## Computed values of density and volume per atom for crystals that contain iron

Listed below are 8 crystals that contain iron with their density and volume per atom, as computed with MS-B86bl in VASP 6.6.1.

| crystal | structure | density (g/cm³) | volume per atom (Å³) |
|---|---|---|---|
| Fe3Mo | Cu3Au type | 9.396 | 11.64 |
| AlFe3 | Fm-3m | 6.832 | 11.82 |
| TaFe3 | Cu3Au type | 11.884 | 12.17 |
| NbFe3 | Cu3Au type | 8.872 | 12.19 |
| FeSi2 | P4/mmm | 5.061 | 12.25 |
| AlFeNiIr | Pmmm | 10.993 | 12.60 |
| Fe3Pt | Cu3Au type | 11.684 | 12.88 |
| FeSiGe | I4/mmm | 6.580 | 13.17 |

No clear relation between the density and the volume per atom is apparent in the table. Density is obtained as the mean atomic mass divided by the volume per atom. For masses in u and volumes in Å³, the quotient is converted to g/cm³ by a factor of 1.6605.